# Work function and density of states near the Fermi level for a set of films with (11-20) faces

For 11 films with (11-20) faces, the work function and density of states near the Fermi level were calculated with PBE, using GPAW, and are collected in the table below. The structures used here come from an earlier relaxation with PBEsol.

| crystal | crystal structure | film | work function (eV) | DOS within 0.2 eV of the Fermi level (states/eV per atom) |
|---|---|---|---|---|
| TaN(11-20) | WC type | 5.9 Å | 4.37 | 0.55 |
| GaInTe2(11-20) | R-3m | 6.4 Å | 4.26 | 0.30 |
| TiSnSe(11-20) | P3m1 | 6.7 Å | 4.20 | 0.76 |
| HfTiSi2(11-20) | R-3m | 5.7 Å | 4.44 | 0.80 |
| HfSn(11-20) | R-3m | 6.4 Å | 3.51 | 1.20 |
| WN(11-20) | WC type | 4.3 Å | 4.39 | 0.66 |
| BaSi2(11-20) | P6/mmm | 4.1 Å | 3.30 | 0.38 |
| AlAg(11-20) | R-3m | 8.8 Å | 4.39 | 0.41 |
| PtSb2(11-20) | P-3m1 | 9.8 Å | 4.50 | 0.60 |
| TiS(11-20) | WC type | 9.7 Å | 3.62 | 0.80 |
| CoCu(11-20) | WC type | 6.1 Å | 3.92 | 1.03 |

In this table, the work function and the density of states near the Fermi level show no clear relation to each other.